Defect formation energy and gap between filled and empty levels for point defects in crystals that contain caesium

Set: 12 point defects in crystals that contain caesium. Quantities: defect formation energy and gap between filled and empty levels. Source: r2SCAN calculations in the unnamed plane-wave code.

| crystal | crystal structure | defect | defect formation energy (eV) | gap between filled and empty levels (eV) |
|---|---|---|---|---|
| CsIO3 | R3m | O vacancy, cell of 34 atoms | 1.820 | 2.180 |
| CsHgF3 | P4/mmm | H interstitial, +2% biaxial strain in the (001) plane, cell of 31 atoms | 2.526 | 1.079 |
| Cs4TlCl5 | I4 | Tl interstitial, cell of 41 atoms | 1.493 | 1.018 |
| CsCaH3 | R-3m | H vacancy, −1% biaxial strain in the (111) plane, cell of 44 atoms | 1.372 | 0.809 |
| Cs3AlF6 | Fm-3m | Al vacancy, cell of 39 atoms | 17.898 | 0.611 |
| Cs3RbF4 | Pm-3m | F vacancy (next to 4 Cs and 2 Rb), cell of 31 atoms | 6.242 | 0.576 |
| CsFeS2 | Immm | Fe vacancy, cell of 31 atoms | 4.356 | 0.126 |
| Cs2SnI5Br | I4mm | I-on-Sn antisite, cell of 36 atoms | 3.671 | 0.000 |
| ThCs2Cl6 | P-3m1 | Cl interstitial, cell of 28 atoms | 1.294 | 0.000 |
| CsCl | CsCl type | Cs vacancy, cell of 31 atoms | 0.845 | 0.000 |
| CsCuC2 | P4_2/mmc | Cu vacancy, cell of 31 atoms | 3.547 | 0.000 |
| CsKTl2O2 | P-1 | Cs interstitial, cell of 37 atoms | 1.634 | 0.000 |

Top of the range in defect formation energy: the Al vacancy in Cs3AlF6, 17.898 eV. Bottom: the Cs vacancy in CsCl, 0.845 eV. The defect formation energy and the gap between filled and empty levels show no clear relation in this table. Group 1: the 3 crystals that contain fluorine, mean defect formation energy 8.889 eV. Group 2: all others, mean defect formation energy 2.226 eV.